**Point defects in crystals that contain ruthenium: density of states near the Fermi level and defect formation energy**

GPAW 26.7.0 calculations at the r2SCAN level provide the density of states near the Fermi level and defect formation energy listed here for 13 point defects in crystals that contain ruthenium.

```
crystal,crystal structure,defect,DOS within 0.4 eV of the Fermi level (states/eV per atom),defect formation energy (eV)
Ir5Ru3,Amm2,"Ru-on-Ir antisite (site 3 of 3), cell of 32 atoms",0.98,-0.14
RuC2,Pmmn,"Ru vacancy, cell of 23 atoms",0.51,0.37
Al4CuRu,P4/mmm,"Al interstitial, cell of 25 atoms",0.36,0.89
Ni3PdRu4Si4,Pm,"Ru vacancy (site 1 of 4), cell of 23 atoms",0.66,1.11
AlRu,CsCl type,"C interstitial, cell of 33 atoms",0.55,1.27
Al6Cu2Ru,P-3m1,"Ru vacancy, cell of 35 atoms",0.34,1.46
LiZn2Ru,Heusler,"Zn vacancy, cell of 31 atoms",0.53,2.13
LaAl2Ru2B,P4/mmm,"Ru-on-Al antisite, cell of 24 atoms",0.50,2.41
RuReB4,P-6m2,"B vacancy (site 2 of 2), cell of 23 atoms",0.26,2.72
IrRu5,R32,"Ir vacancy, cell of 23 atoms",0.90,3.02
Ru2B3,P6_3/mmc,"Ru vacancy, cell of 39 atoms",0.20,3.09
Ru3WO8,Pmmm,"Ru vacancy (site 1 of 3), cell of 23 atoms",0.54,3.41
TaRu3,Cu3Au type,"Ta vacancy, cell of 31 atoms",1.10,4.50
```

Defect formation energy ranges from -0.14 eV for the Ru-on-Ir antisite in Ir5Ru3 to 4.50 eV for the Ta vacancy in TaRu3. There is no clear link between density of states near the Fermi level and defect formation energy among these crystals. For the defect energies, the defects are neutral and the reference for exchanged atoms is the pure elements.